For 14 sheets that contain selenium, the band gap and electron affinity were calculated with MS2 in GPAW. The results are listed in the table below. Structural relaxation preceded the calculations and was done with PBE+D3(BJ).

| crystal | form | band gap (eV) | electron affinity (eV) |
|---|---|---|---|
| Ga3Te2Se | single layer | 1.71 | 3.614 |
| Al2SeS | 2 layers | 2.05 | 4.051 |
| ZrSe2 | 2 layers | 0.54 | 5.255 |
| GaInSeS | 3 layers | 1.28 | 4.582 |
| GeSnSe4 | single layer | 0.41 | 5.507 |
| ScBi2SbTe4Se2 | 2 layers | 0.79 | 4.508 |
| MoSe2 | 3 layers | 1.04 | 4.151 |
| InSe | 3 layers | 1.11 | 4.552 |
| Ga2TeSe | 2 layers | 1.41 | 3.801 |
| HfSeS | 4 layers | 0.62 | 5.343 |
| Bi2Te2Se | single layer | 0.99 | 4.484 |
| GaSe | single layer | 2.48 | 3.606 |
| PtSe2 | single layer | 1.48 | 4.321 |
| HfSe2 | single layer | 0.68 | 5.044 |

- No crystal in the table exceeds the electron affinity of GeSnSe4, which is 5.507 eV, and none falls below that of GaSe, which is 3.606 eV.
- In most of the table, where the band gap is larger, the electron affinity is smaller.
- Compare GaInSeS (band gap 1.28 eV, electron affinity 4.582 eV) with Bi2Te2Se (band gap 0.99 eV, electron affinity 4.484 eV). The band gap is larger for GaInSeS, but the electron affinity is larger, contrary to the tendency.